Here I have collected product of resistivity and mean free path, density of states near the Fermi level and Fermi velocity for 9 crystals that contain platinum. All values were calculated with PBE, using GPAW.

| crystal | structure | resistivity × mean free path (×10⁻¹⁶ Ω m²) | DOS within 0.2 eV of the Fermi level (states/eV per atom) | mean Fermi velocity (×10⁵ m/s) |
|---|---|---|---|---|
| AlCuPt2 | P4/mmm | 21.731 | 0.2 | 5.9 |
| Al2CuPt | Cm | 13.173 | 0.3 | 7.8 |
| LiPt | WC type | 9.720 | 0.3 | 8.6 |
| AlPtIr | P3m1 | 10.366 | 0.4 | 7.0 |
| Al2Pt | antifluorite | 8.357 | 0.4 | 10.0 |
| AlNiPt | P3m1 | 8.626 | 0.7 | 4.4 |
| AuPt | P4/mmm | 8.048 | 0.8 | 4.9 |
| AlCoPt | P3m1 | 9.616 | 0.9 | 2.9 |
| TaPtRu2 | Heusler | 7.648 | 1.4 | 2.9 |

Of all entries, AlCuPt2 shows the largest product of resistivity and mean free path (21.731 ×10⁻¹⁶ Ω m²) and TaPtRu2 the smallest (7.648 ×10⁻¹⁶ Ω m²). On the whole, the product of resistivity and mean free path falls as the density of states near the Fermi level rises: where the density of states near the Fermi level is higher, the product of resistivity and mean free path is mostly smaller. AlCoPt and Al2Pt go against this tendency. AlCoPt has the higher density of states near the Fermi level (0.9 states/eV per atom against 0.4 states/eV per atom), yet its product of resistivity and mean free path is larger (9.616 ×10⁻¹⁶ Ω m² against 8.357 ×10⁻¹⁶ Ω m²).